This table summarizes band gap, volume per atom and lattice parameter c of 12 crystals of space group I-42m, as computed at the OFR2 level with VASP 6.6.1.

```
crystal     band gap (eV)  volume per atom (Å³)   c (Å)
CdAu2SnTe4          0.000                 32.47  12.671
CdAu2GeTe4          0.000                 30.92  12.368
CdAu2SiTe4          0.000                 30.23  12.255
TlCd2AgSe4          0.000                 28.40  12.134
InCd2AgSe4          0.373                 27.84  11.992
MgCd2HgSe4          0.862                 27.77  12.152
Cu2HgSiTe4          0.171                 27.37  11.756
GaCd2AgSe4          0.586                 26.24  11.568
AlCd2AgSe4          0.981                 26.13  11.534
Cu3SbSe4            0.000                 22.26  11.210
ZnCu2GeSe4          0.000                 21.43  11.115
Cu2HgSiS4           0.508                 18.96  10.216
```

In general, volume per atom and lattice parameter c rise together in this set. Compared with MgCd2HgSe4, TlCd2AgSe4 has a larger volume per atom (28.40 Å³ versus 27.77 Å³) and yet a smaller lattice parameter c (12.134 Å versus 12.152 Å). We find the smallest volume per atom for Cu2HgSiS4, 18.96 Å³, and the largest for CdAu2SnTe4, 32.47 Å³.